We calculated volume per atom and lattice parameter c for 9 crystals of space group P4_2/mnm that contain arsenic. The method was PBE, and the program was VASP 6.6.1. The mean atomic mass comes directly from the formula, not from the calculations.

| crystal | volume per atom (Å³) | mean atomic mass (u) | c (Å) |
|---|---|---|---|
| HfNi4As2 | 13.30 | 80.4 | 3.75 |
| ScNi4As2 | 13.46 | 61.4 | 3.76 |
| TmNi4As2 | 13.93 | 79.1 | 3.77 |
| HoNi4As2 | 14.05 | 78.5 | 3.78 |
| YNi4As2 | 14.14 | 67.6 | 3.78 |
| DyNi4As2 | 14.11 | 78.2 | 3.78 |
| PrFe4As2 | 15.56 | 73.4 | 3.80 |
| LaNi4As2 | 15.05 | 74.8 | 3.80 |
| LuMn4As2 | 14.31 | 77.8 | 3.82 |

On the whole, the lattice parameter c follows the volume per atom upward. One exception involves PrFe4As2 and LuMn4As2. Of the two, PrFe4As2 has the larger volume per atom, 15.56 Å³ to 14.31 Å³. Its lattice parameter c, at 3.80 Å, is smaller than the 3.82 Å of LuMn4As2.

The lattice parameter c increases steadily along ScNi4As2 3.76 Å, YNi4As2 3.78 Å, LaNi4As2 3.80 Å. Only one element changes, going down its group. The lattice parameter c ranges from 3.75 Å for HfNi4As2 to 3.82 Å for LuMn4As2.